## Crystals of three elements and their refractive index at 589 nm with excitons and exciton binding energy

The table lists the refractive index at 589 nm with excitons and exciton binding energy of 13 crystals of three elements, as calculated with HSE06+BSE in VASP. The crystal structures had previously been relaxed with HSE06+D3. The column of mean atomic mass is taken from the formulae and does not depend on the calculations.

```
crystal          refractive index at 589 nm, with excitons  mean atomic mass (u)  binding energy of the lowest direct exciton (eV)
SiH3F (P2_1/c)                                       1.596                    10                                               2.5
PNF2 (Cmc2_1)                                        1.603                    21                                               2.3
GeH3F (P2_1/c)                                       1.668                    19                                               2.0
AsNF2 (Cmc2_1)                                       1.776                    32                                               1.8
PbH3F (Pnma)                                         1.880                    46                                               1.2
HgH6C2 (P2_1/c)                                      1.915                    26                                               1.4
CdH6C2 (P2_1/c)                                      1.978                    16                                               1.1
ZrW2O8 (P-3m1)                                       2.028                    53                                               1.2
AgC2N3 (Cmcm)                                        2.030                    29                                               1.1
ZrMo2O8 (P-3m1)                                      2.098                    37                                               1.3
AgCN (P6mm)                                          2.126                    45                                               0.7
CuC2N3 (Cmcm)                                        2.251                    22                                               0.8
CuCN (P6mm)                                          2.471                    30                                               0.6
```

Crystals with a higher refractive index at 589 nm with excitons tend to have a smaller exciton binding energy. The tendency is not followed by ZrMo2O8 and CdH6C2. Although the refractive index at 589 nm with excitons of ZrMo2O8 is higher (2.098 against 1.978), its exciton binding energy is larger than that of CdH6C2 (1.3 eV against 1.1 eV). The mean exciton binding energy is 2.0 eV among the 5 crystals that contain fluorine and 1.0 eV among the others.